### Table of degree of spin polarisation near the Fermi level, density of states near the Fermi level and net spin moment per atom for crystals that contain nickel

We calculated the degree of spin polarisation near the Fermi level, density of states near the Fermi level and net spin moment per atom of 11 crystals that contain nickel. The method was r2SCAN+rVV10, and the program was VASP. The results are in the table. The geometries came from an earlier relaxation with PBE. No calculation was needed for the mean atomic mass. The formula fixed it.

```
crystal              degree of spin polarisation (%)  DOS within 0.2 eV of the Fermi level (states/eV per atom)  net moment per atom (μB)  mean atomic mass (u)
Ni2PdPt (I4/mmm)                                70.8                                                      1.168                      0.62                   105
Co2NiIr (R-3m)                                  69.4                                                      1.100                      1.31                    92
Co2NiIr (Pmm2)                                  36.0                                                      0.819                      1.30                    92
FeCoNiPt (Pmmm)                                 38.8                                                      0.497                      1.50                    92
Co2NiRh (Pmm2)                                  57.2                                                      0.758                      1.37                    70
CoNi2Cu (R3m)                                   70.7                                                      0.985                      0.79                    60
Al4CoNi2Pt (I4/mmm)                             12.4                                                      0.341                      0.20                    60
FeCoNi (Imm2)                                   69.2                                                      0.832                      1.78                    58
MnNi3 (Cu3Au type)                              34.2                                                      0.484                      1.39                    58
Al5CoNi3Ru (Amm2)                                1.2                                                      0.309                      0.15                    47
Fe2CoNiB2 (Fmm2)                                56.9                                                      0.560                      1.04                    42
```

Ni2PdPt had the highest degree of spin polarisation near the Fermi level in the table, 70.8 %. Al5CoNi3Ru had the lowest, 1.2 %. A higher density of states near the Fermi level generally went with a higher degree of spin polarisation near the Fermi level. This was a tendency, not a strict rule. Co2NiIr (Pmm2) went against this. Its density of states near the Fermi level was higher than that of Fe2CoNiB2 (0.819 states/eV per atom against 0.560 states/eV per atom). Yet its degree of spin polarisation near the Fermi level was lower: 36.0 % against 56.9 %. By density of states near the Fermi level, Co2NiIr (Pmm2) and FeCoNi were almost twins, with 0.819 states/eV per atom and 0.832 states/eV per atom. By degree of spin polarisation near the Fermi level they were not, with 36.0 % and 69.2 %.